Crystals of three elements and their shear modulus, mean nearest-neighbour distance and elastic constant C12

The following table contains calculated values: the shear modulus, mean nearest-neighbour distance and elastic constant C12 of 14 crystals of three elements, obtained with PET-OMat-S in UPET. The mean atomic mass is included for reference. It is derived from the formula, not from the calculations.

| crystal | shear modulus (GPa) | mean nearest-neighbour distance (Å) | mean atomic mass (u) | C12 (GPa) |
|---|---|---|---|---|
| TaNbC2 (P4/mmm) | 167 | 2.25 | 74.5 | 248.2 |
| HfMoN2 (P312) | 150 | 2.24 | 75.6 | 179.5 |
| TaCo4Mo (F-43m) | 117 | 2.49 | 85.4 | 145.0 |
| NbAl2Co (P4/mmm) | 73 | 2.74 | 51.5 | 123.0 |
| Zr3Ti2Ge3 (P6_3/mcm) | 73 | 2.74 | 73.4 | 112.1 |
| MoSeO2 (P4/mmm) | 72 | 2.06 | 51.7 | 36.0 |
| FeCo8Se8 (Fm-3m) | 40 | 2.29 | 68.2 | 64.3 |
| Ni3Ru2Si10 (I4/mmm) | 36 | 2.38 | 43.9 | 126.1 |
| LuGa2Ni2 (I4/mmm) | 27 | 2.50 | 86.4 | 102.7 |
| ZnGeSb2 (I-42d) | 21 | 2.67 | 95.4 | 34.0 |
| Sn5Te4Se (R-3m) | 20 | 3.15 | 118.3 | 21.3 |
| Ag4TeSe5 (I4/m) | 20 | 2.73 | 95.4 | 41.9 |
| In6Sb5As (P-4m2) | 18 | 2.83 | 114.4 | 20.6 |
| CaWO4 (I4_1/a) | 18 | 1.94 | 48.0 | 65.2 |

The highest elastic constant C12 is found for TaNbC2 and the lowest for In6Sb5As. On the whole, the crystals with the higher shear modulus are also those with the higher elastic constant C12. An exception is ZnGeSb2. Its shear modulus of 21 GPa exceeds the 18 GPa of CaWO4, but its elastic constant C12, 34.0 GPa, is lower than that of CaWO4, 65.2 GPa.